A table of crystals of space group P2_1/m that contain sulfur with their mean nearest-neighbour distance, formation energy, band gap and density

The table covers 16 crystals of space group P2_1/m that contain sulfur. Its columns give the mean nearest-neighbour distance, formation energy, band gap and density, computed with rev-vdW-DF2 in VASP 6.6.1.

| crystal | mean nearest-neighbour distance (Å) | formation energy (eV/atom) | band gap (eV) | density (g/cm³) |
|---|---|---|---|---|
| Ca3SO6 | 1.8658 | -2.6341 | 3.49 | 3.06 |
| HfS2 | 2.5565 | -1.6859 | 1.01 | 6.83 |
| Sn3SO6 | 1.8444 | -1.4904 | 2.31 | 5.19 |
| Pb3SO6 | 1.8791 | -1.4820 | 2.83 | 7.53 |
| ZrS3 | 2.3488 | -1.4177 | 1.04 | 3.76 |
| Ge3SO6 | 1.7235 | -1.3351 | 3.00 | 4.10 |
| Cd3SO6 | 1.8749 | -1.2953 | 0.21 | 5.85 |
| ZrTe2S | 2.7272 | -0.9307 | 0.00 | 6.12 |
| W2SeS3 | 2.4361 | -0.8607 | 0.90 | 8.04 |
| CrCoS2Br2 | 2.3382 | -0.7341 | 0.00 | 4.46 |
| ReMoS4 | 2.3944 | -0.7294 | 0.00 | 6.27 |
| ReWS4 | 2.3974 | -0.6919 | 0.00 | 7.53 |
| W2Se3S | 2.4810 | -0.6516 | 0.90 | 8.81 |
| PtSeS | 2.4451 | -0.4194 | 0.00 | 8.70 |
| Pt2Se3S | 2.4913 | -0.3965 | 0.00 | 9.11 |
| Sn2Se3S | 2.6789 | -0.3760 | 0.47 | 5.50 |

Here one element is replaced down its group: Ge3SO6 3.00 eV, Sn3SO6 2.31 eV, Pb3SO6 2.83 eV. The band gap shows no steady rise or fall. Compare the band gap with the formation energy. In most cases the crystal whose band gap is larger has the lower formation energy.

Compare W2Se3S and ZrTe2S. W2Se3S has the larger band gap, 0.90 eV against 0.00 eV. But its formation energy, -0.6516 eV/atom, is higher than the -0.9307 eV/atom of ZrTe2S. Split the table in two. The 5 crystals that contain oxygen have a mean band gap of 2.37 eV. The others have a mean of 0.39 eV.